# Crystals with the cubic perovskite structure compared by band gaps

For 7 crystals with the cubic perovskite structure, the band gaps given here were calculated with optB88-vdW, using VASP. The calculations start from structures that had already been relaxed at the PBE level. The mean atomic mass in the table is not a result of the calculations but follows directly from the chemical formula.

```
crystal  mean atomic mass (u)  band gap (eV)
BaPbO3                     79          0.000
VPbO3                      61          0.000
CrPbO3                     61          0.000
BaSnO3                     61          0.414
PbTiO3                     61          1.675
KTaO3                      54          2.131
HfPbO3                     87          2.404
```

Comparing the band gap with the mean atomic mass across the table reveals no evident trend.